The surface energy and electron affinity of 8 films that contain tellurium were calculated with PBE in VASP 6.6.1, and the results are collected in the following table.

```
crystal           crystal structure    film  surface energy (J/m²)  electron affinity (eV)
PdSbTe(001)                   P2_13   6.6 Å                  0.422                   4.609
Ge3TeSeS(010)                    Cm   6.0 Å                  0.259                   4.349
AgInTe2(100)                P-42_1m   7.3 Å                 -0.004                   4.307
ZnCdTeSe(11-20)                 R3m  15.3 Å                  0.252                   4.285
InAuTe2(11-20)                 P3m1   6.9 Å                  0.155                   4.230
Ag2Te(010)                   P2_1/c   9.1 Å                  0.141                   4.131
Zn3Cd2TeSe4(100)               Imm2   4.2 Å                  0.200                   3.613
MgTe(11-20)                wurtzite   9.2 Å                  0.281                   3.239
```

Sorting the crystals by surface energy leaves the electron affinity scattered, so within this table the two are not clearly related. Of all the crystals in the table, PdSbTe(001) has the highest surface energy, 0.422 J/m², and AgInTe2(100) the lowest, -0.004 J/m².